Calculations with PBEsol in the unnamed plane-wave code yield the estimated Vickers hardness and lattice parameter c for 9 crystals of space group P31m that contain arsenic. These values make up the table.

```json
[
  {"crystal": "In6As5N", "estimated Vickers hardness (GPa)": 4.12, "c (Å)": 6.8184},
  {"crystal": "GaIn5As6", "estimated Vickers hardness (GPa)": 4.12, "c (Å)": 6.9775},
  {"crystal": "Al3In3Sb2As3P", "estimated Vickers hardness (GPa)": 4.39, "c (Å)": 6.9494},
  {"crystal": "AlGa2In3As6", "estimated Vickers hardness (GPa)": 4.71, "c (Å)": 6.8412},
  {"crystal": "Al3In3SbAs3P2", "estimated Vickers hardness (GPa)": 4.74, "c (Å)": 6.8294},
  {"crystal": "In6AsN5", "estimated Vickers hardness (GPa)": 6.84, "c (Å)": 5.9162},
  {"crystal": "Ga6As5N", "estimated Vickers hardness (GPa)": 6.97, "c (Å)": 6.3243},
  {"crystal": "Ga6AsN5", "estimated Vickers hardness (GPa)": 13.07, "c (Å)": 5.3944},
  {"crystal": "B6AsN5", "estimated Vickers hardness (GPa)": 42.61, "c (Å)": 4.4579}
]
```

On the whole, the crystals with the higher estimated Vickers hardness are those with the smaller lattice parameter c. One exception is AlGa2In3As6. Its estimated Vickers hardness of 4.71 GPa exceeds the 4.12 GPa of In6As5N, but its lattice parameter c (6.8412 Å) is larger than that of In6As5N (6.8184 Å). For the 6 crystals that contain indium, the mean estimated Vickers hardness is 4.82 GPa. It is 20.88 GPa for all other crystals.